### Computed defect formation energy and density of states near the Fermi level for point defects in crystals that contain aluminium

The table below holds the defect formation energy and density of states near the Fermi level of 10 point defects in crystals that contain aluminium, obtained from PBEsol calculations performed in Quantum ESPRESSO 7.5.

| crystal | crystal structure | defect | defect formation energy (eV) | DOS within 0.4 eV of the Fermi level (states/eV per atom) |
|---|---|---|---|---|
| Al4PN3 | P3m1 | Al vacancy (site 4 of 4), cell of 31 atoms | 3.7 | 0.13 |
| Al2PN | R-3m | Al vacancy, cell of 27 atoms | -1.2 | 0.16 |
| Al3CuPt | P3m1 | Cu-on-Al antisite (next to 6 Al, 3 Cu and 2 Pt), cell of 30 atoms | 0.5 | 0.21 |
| TiAlO3 | R3c | Ti vacancy, cell of 39 atoms | 0.6 | 0.33 |
| LiAl2Rh | I4/mmm | Rh vacancy, +2% biaxial strain in the (001) plane, cell of 31 atoms | 3.2 | 0.36 |
| Al | hcp | N interstitial, cell of 37 atoms | -1.2 | 0.40 |
| MnAlGe | P4/nmm | Al vacancy, cell of 23 atoms | 1.4 | 0.47 |
| TiAl2 | Cmmm | O interstitial, cell of 37 atoms | -2.8 | 0.49 |
| LaAl3Pd2 | P6/mmm | Pd-on-Al antisite, cell of 36 atoms | 0.0 | 0.52 |
| Ti4AlCdC2 | P-6m2 | Cd vacancy, cell of 31 atoms | 1.9 | 0.56 |

The defect formation energy and the density of states near the Fermi level show no clear relation in this table. Among these crystals, the defect formation energy of the Al vacancy in Al4PN3 is highest, at 3.7 eV. That of the O interstitial in TiAl2 is lowest, at -2.8 eV.